### Calculated band gaps of crystals of space group Immm that contain nitrogen

The band gaps of 12 crystals of space group Immm that contain nitrogen are given below. These values come from calculations with LDA in CP2K. The geometries used here come from an earlier relaxation with PBEsol. One column is not a calculated result. The mean atomic mass follows from the formula of each crystal.

```
crystal    mean atomic mass (u)  band gap (eV)
Sc2InN3                   41.13           1.02
Zr2TiN3                   45.39           0.00
Ti2VCN2                   31.12           0.00
Sc3In2N5                  43.45           0.89
Y4InN5                    54.05           0.61
Y2Sc2InN5                 45.26           0.44
Sc2GaN3                   33.61           0.75
Ti2CrN3                   31.63           0.00
YSc2N3                    36.81           0.00
Sc2AlN3                   26.49           0.35
Zr2VN3                    45.90           0.00
Sc4InN5                   36.47           0.48
```

Now we compare the mean atomic mass with the band gap. In this table, no clear relation between them can be seen. Measured band gaps are usually larger than those calculated with LDA.